For 7 crystals that contain cobalt, the shear modulus, elastic constant C13 and elastic constant C44 were calculated with PET-OMat-S in UPET 0.3.1 and collected in the table below.

```
crystal      structure  shear modulus (GPa)  C13 (GPa)  C44 (GPa)
Ta3NbCo8           R3m               115.12     126.20      107.8
Fe3Co2Pt        P4/mmm                74.94     162.34      106.2
Co3Si2SeS          R3m                79.45      87.07       88.2
Co3Cu            P-3m1                76.95      87.38       61.6
Mg2Co3Ni3C2      P-4m2                80.34     103.16       60.0
CoAg            P4/nmm                38.83     103.83       52.6
Al5Co3Rh2        P-6m2                33.11      64.51       15.6
```

A higher elastic constant C44 tended to go with a higher shear modulus in this table. Fe3Co2Pt and Mg2Co3Ni3C2 did not fit this. The elastic constant C44 of Fe3Co2Pt was higher (106.2 GPa against 60.0 GPa), but its shear modulus, 74.94 GPa, was lower than the 80.34 GPa of Mg2Co3Ni3C2.